Mean nearest-neighbour distance and formation energy of crystals that contain titanium

The table lists mean nearest-neighbour distance and formation energy for 6 crystals that contain titanium, calculated with PBEsol in VASP 6.6.1.

```
crystal      structure  mean nearest-neighbour distance (Å)  formation energy (eV/atom)
TiAlCoRh          P4mm                               2.5323                       −0.75
SrCaZrTiO6       F-43m                               2.1261                       −3.27
Ti5NiSi3Ge3       Imm2                               2.4308                       −0.45
Hf5TiC2N4        P-3m1                               2.2285                       −1.66
HfTiSi2Ge2          C2                               2.6172                       −0.55
Ti2Bi2O7         Fd-3m                               2.0429                       −2.31
```

Crystals with a larger mean nearest-neighbour distance mostly have a higher formation energy. TiAlCoRh is an exception: its mean nearest-neighbour distance is larger than that of Ti5NiSi3Ge3 (2.5323 Å against 2.4308 Å), yet its formation energy is lower (−0.75 eV/atom against −0.45 eV/atom).